We consider 15 crystals of space group P-3m1. Their elastic constant C12, elastic constant C33 and volume per atom were computed in SevenNet at the SevenNet-0 level and are listed below.

```
crystal     C12 (GPa)  C33 (GPa)  volume per atom (Å³)
Sc3C2F            107      192.4                  13.1
ZnPtSe2           105      133.5                  19.3
Co3Cu2            201      321.1                  12.7
Ba2TiNbSe6         26       61.9                  26.8
Ca6SeSO4           55      130.7                  17.4
Cu5Au3Sn8          75      103.7                  20.8
NiPdSn2            99      158.3                  19.3
HfTi2N3           187      369.4                  10.3
Nb4BCO2           239      459.8                  11.8
Co2PtSi6          154      197.8                  14.0
Ti4Cr2CN          147      278.5                  12.5
Sc2BN3            569      549.6                   8.9
BaSr2Hf3O9        100      275.6                  14.4
ScGaAu2O4          95      371.3                  13.4
Mg3Bi2             24       51.3                  29.1
```

At the top of the range lies Mg3Bi2, with a volume per atom of 29.1 Å³. At the bottom lies Sc2BN3, with 8.9 Å³. Crystals with a larger volume per atom tend to have a lower elastic constant C33. The rule is not strict. Compare ScGaAu2O4 and Ti4Cr2CN. The volume per atom of ScGaAu2O4 is larger, at 13.4 Å³ against 12.5 Å³. Yet its elastic constant C33 is higher: 371.3 GPa against 278.5 GPa. Consider the 3 crystals that contain nitrogen. Their mean volume per atom is 10.6 Å³. The remaining crystals average 17.7 Å³.